Calculated maximum zone-centre phonon frequency without LO shift, Fermi velocity and minimum optical phonon frequency of crystals of three elements

The table lists the maximum zone-centre phonon frequency without LO shift, Fermi velocity and minimum optical phonon frequency of 11 crystals of three elements, calculated with PBE in the unnamed plane-wave code.

| crystal | max. phonon at Γ, no LO shift (cm⁻¹) | mean Fermi velocity (×10⁵ m/s) | min. optical phonon at Γ (cm⁻¹) |
|---|---|---|---|
| GaAlSb2 (C2/m) | 247.32 | 9.7 | 36.44 |
| TaWMo2 (Cmm2) | 242.50 | 6.9 | 99.38 |
| Ni2AgSn (Heusler) | 193.33 | 6.1 | 135.44 |
| ZrAgS2 (R3m) | 305.52 | 4.6 | 39.22 |
| CoWSi2 (P4/mmm) | 404.53 | 4.5 | 48.16 |
| TiNbMo2 (C2/m) | 252.35 | 4.5 | 160.64 |
| TiCr2Mo (Heusler) | 304.08 | 4.2 | 233.44 |
| TiNbMo2 (Imm2) | 256.02 | 4.1 | 169.15 |
| ZnFe2Co (P4/mmm) | 279.35 | 3.5 | 162.55 |
| Ti2AlGa (Pmmm) | 308.23 | 3.3 | 143.75 |
| HfRuN2 (P-6m2) | 578.86 | 2.7 | -431.93 |

Where the Fermi velocity is higher, the maximum zone-centre phonon frequency without LO shift is mostly lower. CoWSi2 and ZnFe2Co depart from this. CoWSi2 has the higher Fermi velocity (4.5 ×10⁵ m/s against 3.5 ×10⁵ m/s), yet its maximum zone-centre phonon frequency without LO shift is higher (404.53 cm⁻¹ against 279.35 cm⁻¹). The highest Fermi velocity in the table belongs to GaAlSb2 (9.7 ×10⁵ m/s), the lowest to HfRuN2 (2.7 ×10⁵ m/s).

Imaginary phonon frequencies are listed here as negative values. A structure with one or more of them is not stable in this form.